**A comparison of band gaps across crystals of space group I4/m**

Calculations with PBE in CP2K 2026.2 provide the band gaps of the 12 crystals of space group I4/m shown in the table below. The structures used here are those obtained from a previous relaxation with r2SCAN. The column of mean atomic mass is obtained from the formula of each crystal rather than from the calculations.

| crystal | mean atomic mass (u) | band gap (eV) |
|---|---|---|
| Lu2ScAlO6 | 51.79 | 3.662 |
| Ca2NbBiO6 | 47.80 | 1.990 |
| Mg2ZrSnO6 | 35.45 | 2.112 |
| Ba2NbBiO6 | 67.25 | 2.192 |
| Sr2HfNbO6 | 54.26 | 0.000 |
| Sr2ZrSnO6 | 48.12 | 4.073 |
| Sr2NbBiO6 | 57.31 | 2.111 |
| Sr2HfSnO6 | 56.84 | 4.151 |
| Sr2MgWO6 | 47.94 | 3.071 |
| Sr2NiWO6 | 51.38 | 1.309 |
| Sr2NbPbO6 | 57.13 | 0.000 |
| Ca2NiWO6 | 41.87 | 1.021 |

In the series Ca2NbBiO6 1.990 eV, Sr2NbBiO6 2.111 eV, Ba2NbBiO6 2.192 eV, a single element is replaced by the next one down its group, and the band gap rises at each step. No clear relation between the band gap and the mean atomic mass is evident in this table.

A calculation of this type says nothing about whether a given crystal can be made, and some of those listed here exist only on paper.